## Films that contain iron: mean nearest-neighbour distance, density of states near the Fermi level and net spin moment per atom

This section collects mean nearest-neighbour distance, density of states near the Fermi level and net spin moment per atom for 20 films that contain iron. The values are results of PBEsol calculations carried out with the unnamed code.

| crystal | crystal structure | film | mean nearest-neighbour distance (Å) | DOS within 0.2 eV of the Fermi level (states/eV per atom) | net moment per atom (μB) |
|---|---|---|---|---|---|
| ThFe2Si2(100) | I4/mmm | 4.0 Å | 2.3723 | 0.73 | 0.3 |
| FeMoSi2(001) | – | 9 Å, Mo at the surface | 2.3511 | 0.93 | 0.3 |
| Sr2FeClO3(100) | P4/nmm | 9.7 Å | 2.2301 | 0.22 | 0.6 |
| KFe2As2(101) | I4/mmm | 7.1 Å | 2.4900 | 0.79 | 0.6 |
| FeGe(001) | P2_13 | 11.5 Å | 2.3548 | 0.97 | 0.7 |
| Sr2Fe2Se2OF2(100) | I4/mmm | 6.0 Å | 2.2822 | 0.48 | 0.8 |
| Fe2O3(0001) | R-3c | 6.6 Å | 1.8318 | 0.78 | 0.9 |
| MnFePdSi(110) | – | 8 Å, Fe at the surface | 2.4269 | 0.72 | 1.1 |
| MnFe2Ni9(0001) | P-3m1 | 18.2 Å | 2.4486 | 0.81 | 1.2 |
| Fe3Co4Ni6Cu2(100) | – | 11 Å, Cu at the surface | 2.4277 | 0.99 | 1.2 |
| Fe2B(101) | I4/mcm | 4.8 Å | 2.0398 | 0.82 | 1.4 |
| FeCo2Ni2(100) | C2/m | 10.6 Å | 2.3978 | 1.16 | 1.5 |
| Fe3CoNi3(100) | Imm2 | 6.2 Å | 2.3832 | 1.17 | 1.7 |
| FeCo8(100) | I4/mmm | 7.4 Å | 2.3594 | 1.15 | 1.8 |
| Fe2Ni(100) | C2/m | 18.4 Å | 2.4381 | 0.95 | 1.9 |
| MnFeNiPt(110) | P4mm | 5.7 Å | 2.4717 | 0.87 | 2.0 |
| Mn2Fe3(001) | C2/m | 8.8 Å | 2.3912 | 1.15 | 2.1 |
| Fe6AuPt(111) | – | 8 Å, Au at the surface | 2.5479 | 1.10 | 2.1 |
| FeCo3(11-20) | P-6m2 | 3.7 Å | 2.3402 | 1.12 | 2.1 |
| Mn2Fe2Co(100) | C2/m | 5.7 Å | 2.3913 | 1.37 | 2.5 |

When the crystals are compared pairwise, the one with the larger net spin moment per atom mostly has the higher density of states near the Fermi level too. Not every pair follows the rule. For MnFePdSi(110) the net spin moment per atom is 1.1 μB and for FeMoSi2(001) it is 0.3 μB, yet the density of states near the Fermi level of MnFePdSi(110) (0.72 states/eV per atom) is lower than that of FeMoSi2(001) (0.93 states/eV per atom). A further exception appears for Fe6AuPt(111) and Fe3CoNi3(100). Here Fe6AuPt(111) has a larger net spin moment per atom, 2.1 μB compared with 1.7 μB, but a density of states near the Fermi level that is lower, 1.10 states/eV per atom compared with 1.17 states/eV per atom. The mean net spin moment per atom is 1.5 μB for the crystals outside the group of 3 that contain silicon, and 0.6 μB within that group.